## Elastic constant C44 and elastic constant C11 of crystals that contain scandium

For 6 crystals that contain scandium we calculated the elastic constant C44 and elastic constant C11 with SevenNet-0, using SevenNet, and the results are collected in the table below. The mean atomic mass needs no calculation, as it follows from the formula alone.

| crystal | C44 (GPa) | C11 (GPa) | mean atomic mass (u) |
|---|---|---|---|
| MgSc4ZnN4F4 (F-43m) | 32 | 135 | 29 |
| ScZrCo4 (F-43m) | 51 | 188 | 62 |
| ScHfCo4 (F-43m) | 54 | 194 | 77 |
| ScTiCo4 (F-43m) | 58 | 200 | 55 |
| Sc2GaInO6 (P-3m1) | 54 | 239 | 37 |
| ScAlO3 (R3c) | 96 | 353 | 24 |

ScAlO3 stands out with the highest elastic constant C44, 96 GPa, whereas the lowest value, 32 GPa, is found for MgSc4ZnN4F4. The elastic constant C11 and the elastic constant C44 broadly rise together: a higher elastic constant C11 usually comes with a higher elastic constant C44. Sc2GaInO6 and ScTiCo4 run against this tendency. Although the elastic constant C11 of Sc2GaInO6 is higher, 239 GPa as against 200 GPa, its elastic constant C44 (54 GPa) is lower than that of ScTiCo4 (58 GPa).